The table below lists the mean nearest-neighbour distance and density of states near the Fermi level of 21 films with (110) faces, calculated with PBE in the unnamed plane-wave code.

| crystal | crystal structure | film | mean nearest-neighbour distance (Å) | DOS within 0.2 eV of the Fermi level (states/eV per atom) |
|---|---|---|---|---|
| LaC2(110) | – | 14 Å, La at the surface | 1.744 | 0.33 |
| FeCo3B2(110) | Fmm2 | 7.3 Å | 2.032 | 0.91 |
| Fe3CoB2(110) | Fmm2 | 7.2 Å | 2.046 | 0.77 |
| Ti2CN(110) | P4/mmm | 10.7 Å | 2.079 | 0.33 |
| TiNb4N5(110) | I4/mmm | 6.6 Å | 2.109 | 0.61 |
| Ni2Si(110) | antifluorite | 13.2 Å | 2.281 | 0.57 |
| FeCoNi2Si4(110) | – | 9 Å, Fe at the surface | 2.326 | 0.72 |
| FeCo(110) | CsCl type | 10.1 Å | 2.424 | 0.65 |
| TiNiGe2(110) | – | 10 Å, Ni at the surface | 2.446 | 0.66 |
| Al5CoNi4(110) | P4/m | 13.7 Å | 2.455 | 0.55 |
| AgSe(110) | zinc blende | 14.8 Å | 2.546 | 0.96 |
| Ag5Te2Se3(110) | – | 10 Å, Te at the surface | 2.595 | 0.87 |
| Ti3Pd5(110) | P4/mmm | 7.0 Å | 2.611 | 0.90 |
| In2Ni3Bi2(110) | C2/m | 11.9 Å | 2.613 | 0.58 |
| ZnAgPt2(110) | P4/mmm | 6.1 Å | 2.671 | 0.56 |
| TiTa3(110) | Fm-3m | 9.3 Å | 2.746 | 1.63 |
| TiAl(110) | – | 8 Å, Al at the surface | 2.780 | 1.12 |
| ZrOs(110) | CsCl type | 11.6 Å | 2.781 | 0.69 |
| La2In4Te3Se3(110) | – | 9 Å, La at the surface | 3.040 | 0.33 |
| In(110) | I4/mmm | 4.9 Å | 3.360 | 0.77 |
| PbBi(110) | P4/mmm | 15.0 Å | 3.429 | 0.65 |

- We see no clear connection between the mean nearest-neighbour distance and the density of states near the Fermi level among these crystals.
- Of all entries, PbBi(110) has the largest mean nearest-neighbour distance (3.429 Å), while LaC2(110) has the smallest (1.744 Å).
- Compare TiTa3(110) (mean nearest-neighbour distance 2.746 Å, density of states near the Fermi level 1.63 states/eV per atom) with ZrOs(110) (mean nearest-neighbour distance 2.781 Å, density of states near the Fermi level 0.69 states/eV per atom): close in the first, clearly apart in the second.